# Computed maximum atomic spin moment and maximum gap near the Fermi level for point defects in crystals that contain oxygen

For 11 point defects in crystals that contain oxygen, the maximum atomic spin moment and maximum gap near the Fermi level were calculated with BLYP. The calculations were performed with SIESTA, and the results are collected in the table. Structural relaxation was carried out with PBEsol before the calculations reported here.

```
crystal     crystal structure                                      defect  max. spin moment of an atom (μB)  max. gap near the Fermi level (eV)
SnSeO4                   Pnma                  Fe-doped, cell of 24 atoms                              3.47                                 1.1
GeNi2O4                spinel                  Ga-doped, cell of 28 atoms                              1.51                                 0.5
Li2TiSiO5              P4/nmm                Si vacancy, cell of 35 atoms                              0.88                                 2.2
SnSiO4                   P2_1                   N-doped, cell of 24 atoms                              0.78                                 1.2
HfSiO4               I4_1/amd                  Nb-doped, cell of 36 atoms                              0.75                                 3.3
LiTi2InO6                  R3  Ti vacancy (site 1 of 2), cell of 39 atoms                              0.65                                 2.5
MgZn2O3                  P3m1                  Cu-doped, cell of 36 atoms                              0.55                                 0.9
AlPO4                     I-4                  Sn-doped, cell of 30 atoms                              0.35                                 3.3
Si2N2O                 Cmc2_1                  Sb-doped, cell of 30 atoms                              0.30                                 2.4
Ba3Hf2TiO9              P-3m1  Ba vacancy (site 1 of 2), cell of 29 atoms                              0.28                                 2.5
Mg2SiO4                spinel                  Al-doped, cell of 28 atoms                              0.14                                 5.0
```

In general, a larger maximum atomic spin moment is accompanied by a smaller maximum gap near the Fermi level. One deviation from the trend is found when Nb-doped HfSiO4 is compared with Sb-doped Si2N2O: with a larger maximum atomic spin moment (0.75 μB against 0.30 μB), Nb-doped HfSiO4 nevertheless has a maximum gap near the Fermi level that is larger (3.3 eV against 2.4 eV). The maximum atomic spin moment ranges from 0.14 μB for Al-doped Mg2SiO4 to 3.47 μB for Fe-doped SnSeO4.